Distance to the site's neighbours and change in volume per atom for a set of point defects in crystals that contain copper

We calculate the distance to the site's neighbours and change in volume per atom of 12 point defects in crystals that contain copper. We use PET-OMat-S and run the calculations in UPET 0.3.1. The table below shows the results.

| crystal | crystal structure | defect | mean distance to neighbours (Å) | change in volume (%) |
|---|---|---|---|---|
| AlCuO2 | R-3m | Si-doped, cell of 28 atoms | 1.82 | -0.90 |
| SrCu2O3 | Cmmm | 16.7% N | 1.90 | 0.10 |
| ZnCu2GeS4 | Pmn2_1 | As-doped, cell of 32 atoms | 2.38 | 1.16 |
| MgCu2 | cubic Laves | Pt-doped, cell of 24 atoms | 2.58 | 1.36 |
| Mg2CuAgAs2 | P-4m2 | P-doped, cell of 24 atoms | 2.72 | -1.02 |
| Ti3Al2Cu2 | I4mm | 25% Pt | 2.76 | 1.40 |
| Cu5AgSn2 | Pmm2 | 25% Ga | 2.77 | -2.87 |
| CuAg | R-3m | Zn-doped, cell of 32 atoms | 2.80 | 0.50 |
| Cu3Ag3Au2 | P4mm | Cd-doped, cell of 32 atoms | 2.81 | 0.55 |
| Al2CuAg | P2/m | 25% Ge, +2.4% biaxial strain in the (001) plane | 2.82 | 0.95 |
| Cu2AgSn | Amm2 | 12.5% As | 2.89 | -0.10 |
| Al5CuIr | P-6m2 | 10% Au | 2.89 | 1.27 |

We find no clear link between the change in volume per atom and the distance to the site's neighbours in these crystals. The change in volume per atom of Ti3Al2Cu2 with 25% Pt is 1.40 %. This is the largest value here. The smallest value belongs to Cu5AgSn2 with 25% Ga, at -2.87 %.